## The density, formation energy, net spin moment per atom and mean nearest-neighbour distance of crystals that contain nickel, as calculated

Below, the density, formation energy, net spin moment per atom and mean nearest-neighbour distance are listed for 8 crystals that contain nickel. These values were obtained from calculations with BEEF-vdW in VASP.

```
crystal            density (g/cm³)  formation energy (eV/atom)  net moment per atom (μB)  mean nearest-neighbour distance (Å)
Ni4WMo3O16 (C2)               6.08                      −1.615                     0.333                                1.883
TiNiO3 (R-3)                  4.94                      −2.136                     0.400                                1.919
FeNiP (P-62m)                 7.31                      −0.441                     0.435                                2.243
CoNi2 (CdI2 type)             8.85                      −0.002                     0.997                                2.491
Al7Co4NiPt2 (Pm)              8.14                      −0.689                     0.205                                2.505
Al7CoNi4Pt2 (Pm)              8.02                      −0.719                     0.044                                2.520
Ni2Pt (CdI2 type)            13.27                       0.001                     0.537                                2.536
Fe2NiPt5 (I4/mmm)            16.25                      −0.187                     1.148                                2.737
```

Of all crystals listed, Fe2NiPt5 has the largest net spin moment per atom, at 1.148 μB, and Al7CoNi4Pt2 the smallest, at 0.044 μB. Where the formation energy is higher, the net spin moment per atom is mostly larger too. Against this tendency, Al7Co4NiPt2 has a higher formation energy than TiNiO3 (−0.689 eV/atom against −2.136 eV/atom) and still a smaller net spin moment per atom (0.205 μB against 0.400 μB).

It should be kept in mind that these calculations do not establish whether every crystal listed can be made. Some are known only on paper.